Table: volumes per atom of crystals of space group P-4m2

Below are 13 crystals of space group P-4m2. Their volumes per atom come from calculations with PBE, run in VASP 6.6.1. One column needs no calculation at all. The mean atomic mass comes straight from the chemical formula.

```
crystal   mean atomic mass (u)  volume per atom (Å³)
Cd5HgTe6                   127                  36.4
InAlSb2                     96                  33.2
MgGeSb2                     85                  32.5
Ga2GeSe3                    75                  24.8
Ga4As3P                     67                  23.0
Ga4AsP3                     56                  21.6
Zr3Si2F                     58                  17.9
Zr2BeMo3                    80                  17.5
Ge2TeO3                     53                  16.3
Y2F3                        47                  16.3
Zr2Si2C                     50                  15.3
Lu2SiNF2                    72                  13.7
As2CO3                      35                  10.4
```

Sorting the rows by volume per atom reveals a pattern. Crystals whose volume per atom is larger tend to have a mean atomic mass that is higher, though not in every case. The tendency does not hold everywhere. Take Ga4As3P and Zr2BeMo3. The volume per atom of Ga4As3P is 23.0 Å³ and that of Zr2BeMo3 is 17.5 Å³, so Ga4As3P has the larger volume per atom. Even so, the mean atomic mass of Ga4As3P is lower than that of Zr2BeMo3, 67 u compared with 80 u. The volume per atom is largest for Cd5HgTe6 (36.4 Å³) and smallest for As2CO3 (10.4 Å³).